### Volume per atom, band gap and density of crystals that contain tantalum

Volume per atom, band gap and density were calculated for 9 crystals that contain tantalum with revPBE in the unnamed plane-wave code and are collected below. revPBE usually gives band gaps below the measured values. Volumes from revPBE tend to be slightly larger than measured ones, which makes the densities slightly too low.

| crystal | volume per atom (Å³) | band gap (eV) | density (g/cm³) |
|---|---|---|---|
| TaNbO5 (P2/m) | 18.38 | 2.529 | 4.57 |
| TaAu7 (Im-3m) | 18.33 | 0.000 | 17.66 |
| TaIr3 (Cu3Au type) | 15.23 | 0.000 | 20.65 |
| Ta2O5 (Cmmm) | 14.28 | 2.234 | 7.34 |
| Ba2TaAlO6 (Fm-3m) | 13.19 | 3.638 | 7.28 |
| BaTaAlPbO6 (F-43m) | 12.90 | 3.379 | 8.34 |
| TaAlPb2O6 (Fm-3m) | 12.62 | 2.801 | 9.45 |
| TaN (rock salt) | 10.88 | 0.000 | 14.88 |
| TaCrC2 (P4/mmm) | 10.46 | 0.000 | 10.20 |

In most rows a larger band gap goes with a lower density. Exception: BaTaAlPbO6 has the larger band gap (3.379 eV vs 2.529 eV for TaNbO5), but its density is higher (8.34 g/cm³ vs 4.57 g/cm³). TaAlPb2O6 and Ta2O5 also go against the trend: TaAlPb2O6 has the larger band gap (2.801 eV vs. 2.234 eV), but its density is higher (9.45 g/cm³ vs. 7.34 g/cm³). Crystals that contain oxygen: 5, mean band gap 2.916 eV. All others: mean 0.000 eV.